This table holds basal-plane lattice thermal conductivity at 300 K, minimum direct gap, volume per atom and maximum zone-centre phonon frequency without LO shift of 10 crystals of space group P3m1. None of it is measured. I calculated everything with r2SCAN in the unnamed plane-wave code.

```
crystal      basal-plane lattice thermal conductivity at 300 K (W/(m K))  minimum direct gap (eV)  volume per atom (Å³)  max. phonon at Γ, no LO shift (cm⁻¹)
Al5GaAs6                                                           60.21                      1.8                22.863                                   392
Al5InAs6                                                           41.55                      1.6                23.756                                   387
Al3Ga3Sb5As                                                        28.39                      0.4                28.032                                   334
AlIn5As2P4                                                         16.45                      0.5                26.049                                   458
Mg3Zn3Se2S4                                                        14.52                      2.3                22.212                                   404
Zn4Te2SeS                                                           8.41                      1.0                24.793                                   306
ZnCd5S6                                                             7.93                      1.6                24.385                                   326
MgCd2Se3                                                            6.33                      1.5                27.981                                   316
Cd3Te2S                                                             3.89                      0.6                31.775                                   262
Cd3HgSe4                                                            2.09                      0.5                29.044                                   192
```

Of all entries, Cd3Te2S has the largest volume per atom (31.775 Å³) and Mg3Zn3Se2S4 the smallest (22.212 Å³). The minimum direct gap and the volume per atom tend to move in opposite directions here.

Cd3Te2S and Al3Ga3Sb5As go against this. Cd3Te2S has the larger minimum direct gap (0.6 eV against 0.4 eV), yet its volume per atom is larger: 31.775 Å³ against 28.032 Å³. Mean volume per atom: 28.296 Å³ for the 4 crystals that contain cadmium, 24.617 Å³ for the rest.